Each of the 8 films that contain zinc in the table was calculated with PBE+D3 using SIESTA 5.4.2, and the columns give their minimum direct gap, electron affinity and ionisation energy. The atomic positions and cell shapes had already been relaxed with PBE before the present calculations.

| crystal | crystal structure | film | minimum direct gap (eV) | electron affinity (eV) | ionisation energy (eV) |
|---|---|---|---|---|---|
| ZnCd2Te3(100) | I-4m2 | 9.1 Å | 1.59 | 3.66 | 5.254 |
| ZnHgTeS(11-20) | R3m | 6.5 Å | 1.44 | 3.90 | 5.340 |
| ZnGeN2(100) | Pna2_1 | 5.5 Å | 1.67 | 3.83 | 5.423 |
| Zn2Cd3TeSe4(010) | Cm | 6.5 Å | 1.77 | 3.72 | 5.492 |
| MgZnO2(11-20) | P3m1 | 6.6 Å | 2.34 | 3.23 | 5.556 |
| Zn2TeS(11-20) | R3m | 4.1 Å | 3.10 | 2.59 | 5.689 |
| ZnCdHgS3(010) | Cm | 4.1 Å | 2.24 | 3.52 | 5.768 |
| Zn4CdSe4S(100) | Imm2 | 8.2 Å | 2.05 | 3.85 | 5.894 |

The minimum direct gap and the ionisation energy go roughly hand in hand: a larger minimum direct gap usually comes with a higher ionisation energy. The trend does not hold for MgZnO2(11-20) and Zn4CdSe4S(100). With 2.34 eV, MgZnO2(11-20) has the larger minimum direct gap (against 2.05 eV for Zn4CdSe4S(100)), but its ionisation energy is lower: 5.556 eV against 5.894 eV. Averaged over the 4 crystals that contain sulfur, the ionisation energy is 5.673 eV. For the remaining crystals the mean is 5.431 eV. Of the crystals listed, Zn4CdSe4S(100) has the highest ionisation energy, 5.894 eV, and ZnCd2Te3(100) the lowest, 5.254 eV.